**Refractive index and elastic constant C12 of crystals of space group P4/mmm**

We tabulate the refractive index and elastic constant C12 for 16 crystals of space group P4/mmm. Every entry was calculated. The method is PBE, and the program is VASP 6.6.1.

```
crystal	long-wavelength refractive index	C12 (GPa)
Ca6AsPCl6	2.10	14
NaLiCl2	1.63	17
Ba2InAgO4	2.19	44
BaSrHf2O6	2.12	80
CaPbF4	1.67	57
SrCdF4	1.58	67
BaCaHf2O6	2.13	83
K2BrCl	1.54	4
Yb2SO	2.20	57
Ca6BiPCl6	2.13	12
Ba2TiSnO6	2.33	89
Ca6SbPCl6	2.11	12
Ba2TaAlO6	2.21	100
Ca2TaAlO6	2.13	89
Sr2TiSnO6	2.24	86
LaLuGa2O6	2.23	126
```

The highest refractive index belongs to Ba2TiSnO6, with 2.33. The lowest belongs to K2BrCl, with 1.54. Crystals with a higher elastic constant C12 mostly have a higher refractive index as well. This is a tendency, not a strict rule. SrCdF4 and Ca6BiPCl6 go against this tendency. SrCdF4 has the higher elastic constant C12, 67 GPa against 12 GPa. Yet its refractive index is lower, 1.58 against 2.13. The 9 crystals that contain oxygen have a mean refractive index of 2.20. The remaining crystals average 1.82. In the series Ca6AsPCl6 2.10, Ca6SbPCl6 2.11, Ca6BiPCl6 2.13, one element moves down its group. The refractive index increases every time.